# Computed change in volume per atom and substitution energy of point defects in crystals that contain antimony

This table covers 9 point defects in crystals that contain antimony. For each crystal it gives change in volume per atom and substitution energy, as calculated with r2SCAN in the unnamed plane-wave code.

```json
[
  {"crystal": "ThSbTe", "crystal structure": "P4/nmm", "defect": "Ba-doped, cell of 24 atoms", "change in volume (%)": 1.9, "substitution energy (eV)": -0.932},
  {"crystal": "Ga6Sb2AsP3", "crystal structure": "C2", "defect": "In-doped, cell of 36 atoms", "change in volume (%)": 1.3, "substitution energy (eV)": 0.338},
  {"crystal": "Al2Ni12BiSb", "crystal structure": "Fmm2", "defect": "Ga-doped, cell of 32 atoms", "change in volume (%)": 0.1, "substitution energy (eV)": 0.519},
  {"crystal": "Al2In5Sb3As4", "crystal structure": "R3m", "defect": "Ga-doped, cell of 42 atoms", "change in volume (%)": 0.0, "substitution energy (eV)": 0.304},
  {"crystal": "AlGaIn2Sb4", "crystal structure": "P3m1", "defect": "Zn-doped, −2.4% biaxial strain in the (0001) plane, cell of 32 atoms", "change in volume (%)": -0.5, "substitution energy (eV)": 0.018},
  {"crystal": "In7Sb3As4", "crystal structure": "C2", "defect": "Cd-doped, cell of 28 atoms", "change in volume (%)": -0.5, "substitution energy (eV)": 0.727},
  {"crystal": "AuSnSb", "crystal structure": "P2_13", "defect": "Ge-doped, cell of 24 atoms", "change in volume (%)": -1.2, "substitution energy (eV)": 0.487},
  {"crystal": "ZnHgSn2Sb4", "crystal structure": "I-4", "defect": "Fe-doped, cell of 32 atoms", "change in volume (%)": -2.0, "substitution energy (eV)": 1.403},
  {"crystal": "GaAlSb2", "crystal structure": "I-42d", "defect": "B-doped, cell of 40 atoms", "change in volume (%)": -2.3, "substitution energy (eV)": 1.922}
]
```

Of the crystals in the table, Ba-doped ThSbTe has the largest change in volume per atom, at 1.9 %. The smallest change in volume per atom belongs to B-doped GaAlSb2, at -2.3 %. Crystals with a higher substitution energy mostly have a smaller change in volume per atom. The rule has exceptions. Compare Ga-doped Al2Ni12BiSb with Zn-doped AlGaIn2Sb4. The substitution energy of Ga-doped Al2Ni12BiSb is higher: 0.519 eV against 0.018 eV. The change in volume per atom of Ga-doped Al2Ni12BiSb is larger: 0.1 % against -0.5 %.

Defect energies are given for neutral defects. The reference for exchanged atoms is the pure elements.